The following data cover 20 crystals of three elements. For each, the table gives the mean nearest-neighbour distance, formation energy and minimum direct gap, calculated with LDA in SIESTA.

```json
[
  {"crystal": "MgBeO2", "structure": "P3m1", "mean nearest-neighbour distance (Å)": 1.7075, "formation energy (eV/atom)": -2.835, "minimum direct gap (eV)": 4.654},
  {"crystal": "Al5BN6", "structure": "R32", "mean nearest-neighbour distance (Å)": 1.7254, "formation energy (eV/atom)": -1.660, "minimum direct gap (eV)": 3.951},
  {"crystal": "AlGaO3", "structure": "R-3", "mean nearest-neighbour distance (Å)": 1.8689, "formation energy (eV/atom)": -2.943, "minimum direct gap (eV)": 4.380},
  {"crystal": "MgTiO3", "structure": "I4/mcm", "mean nearest-neighbour distance (Å)": 1.9689, "formation energy (eV/atom)": -3.295, "minimum direct gap (eV)": 2.252},
  {"crystal": "AlB7As8", "structure": "Imm2", "mean nearest-neighbour distance (Å)": 1.9803, "formation energy (eV/atom)": 0.534, "minimum direct gap (eV)": 0.689},
  {"crystal": "YNbO4", "structure": "Cmmm", "mean nearest-neighbour distance (Å)": 2.0096, "formation energy (eV/atom)": -3.440, "minimum direct gap (eV)": 2.336},
  {"crystal": "MgHfO3", "structure": "I4/mcm", "mean nearest-neighbour distance (Å)": 2.0777, "formation energy (eV/atom)": -3.386, "minimum direct gap (eV)": 2.078},
  {"crystal": "ScInO3", "structure": "R32", "mean nearest-neighbour distance (Å)": 2.0809, "formation energy (eV/atom)": -2.950, "minimum direct gap (eV)": 3.102},
  {"crystal": "BeHgS2", "structure": "P6_3mc", "mean nearest-neighbour distance (Å)": 2.1859, "formation energy (eV/atom)": -0.548, "minimum direct gap (eV)": 0.803},
  {"crystal": "AlSiS", "structure": "R-3m", "mean nearest-neighbour distance (Å)": 2.3268, "formation energy (eV/atom)": -0.654, "minimum direct gap (eV)": 1.418},
  {"crystal": "Zn5Se2S3", "structure": "R3m", "mean nearest-neighbour distance (Å)": 2.3397, "formation energy (eV/atom)": -0.746, "minimum direct gap (eV)": 1.589},
  {"crystal": "Al6As5P", "structure": "P3m1", "mean nearest-neighbour distance (Å)": 2.4263, "formation energy (eV/atom)": -0.512, "minimum direct gap (eV)": 2.029},
  {"crystal": "Zn6TeSe5", "structure": "R3", "mean nearest-neighbour distance (Å)": 2.4502, "formation energy (eV/atom)": -0.508, "minimum direct gap (eV)": 1.247},
  {"crystal": "HfTiSe4", "structure": "Pc", "mean nearest-neighbour distance (Å)": 2.5379, "formation energy (eV/atom)": -1.113, "minimum direct gap (eV)": 0.334},
  {"crystal": "Mo2TeSe3", "structure": "P3m1", "mean nearest-neighbour distance (Å)": 2.5639, "formation energy (eV/atom)": -0.583, "minimum direct gap (eV)": 1.081},
  {"crystal": "NaScS2", "structure": "R-3m", "mean nearest-neighbour distance (Å)": 2.6138, "formation energy (eV/atom)": -2.012, "minimum direct gap (eV)": 2.306},
  {"crystal": "Mo2Te3Se", "structure": "P3m1", "mean nearest-neighbour distance (Å)": 2.6572, "formation energy (eV/atom)": -0.353, "minimum direct gap (eV)": 0.862},
  {"crystal": "Mg6HgTe7", "structure": "R3m", "mean nearest-neighbour distance (Å)": 2.7767, "formation energy (eV/atom)": -0.728, "minimum direct gap (eV)": 1.112},
  {"crystal": "Sc2Ge2Te5", "structure": "P-3m1", "mean nearest-neighbour distance (Å)": 2.8774, "formation energy (eV/atom)": -0.705, "minimum direct gap (eV)": 0.640},
  {"crystal": "SnBi2Te4", "structure": "R-3m", "mean nearest-neighbour distance (Å)": 3.0897, "formation energy (eV/atom)": -0.248, "minimum direct gap (eV)": 0.275}
]
```

As a rule, crystals with a higher formation energy have a smaller minimum direct gap, though the tendency is not strict. One exception is Al6As5P. Its formation energy is higher than that of HfTiSe4 (−0.512 eV/atom against −1.113 eV/atom), yet its minimum direct gap is larger (2.029 eV against 0.334 eV). Averaged over the 6 crystals that contain oxygen, the formation energy is −3.142 eV/atom, compared with −0.703 eV/atom for the rest. Of the crystals listed, AlB7As8 has the highest formation energy, at 0.534 eV/atom, and YNbO4 has the lowest formation energy, at −3.440 eV/atom.